## Computed distance to the site's neighbours, maximum gap near the Fermi level and change in volume per atom for point defects in crystals that contain sulfur

Each row of the table is one of 6 point defects in crystals that contain sulfur. The columns give the distance to the site's neighbours, maximum gap near the Fermi level and change in volume per atom. These are results of GFN1-xTB calculations in tblite 0.8.0.

| crystal | crystal structure | defect | mean distance to neighbours (Å) | max. gap near the Fermi level (eV) | change in volume (%) |
|---|---|---|---|---|---|
| WMoS4 | P-6m2 | 11.1% Sc, −0.5% biaxial strain in the (0001) plane | 2.42 | 0.51 | -0.38 |
| WMo3S8 | Pmm2 | Ta-doped, cell of 24 atoms | 2.44 | 1.34 | -1.60 |
| W4SeS7 | Cm | Cl-doped, cell of 24 atoms | 2.60 | 0.40 | 0.90 |
| W2Mo2Se7S | Pm | As-doped, cell of 24 atoms | 2.60 | 0.74 | -2.93 |
| Mo4TeSe4S3 | Cm | As-doped, cell of 24 atoms | 2.61 | 0.41 | -2.91 |
| Mo2Se3S | Pmn2_1 | Cl-doped, cell of 24 atoms | 2.80 | 0.36 | 1.68 |

The largest distance to the site's neighbours in the table belongs to Cl-doped Mo2Se3S, at 2.80 Å. The smallest belongs to WMoS4 with 11.1% Sc, at 2.42 Å. As a rule, a larger distance to the site's neighbours goes with a smaller maximum gap near the Fermi level in this table. An exception is Ta-doped WMo3S8. Its distance to the site's neighbours of 2.44 Å is larger than the 2.42 Å of WMoS4 with 11.1% Sc. Its maximum gap near the Fermi level of 1.34 eV is larger than the 0.51 eV of WMoS4 with 11.1% Sc.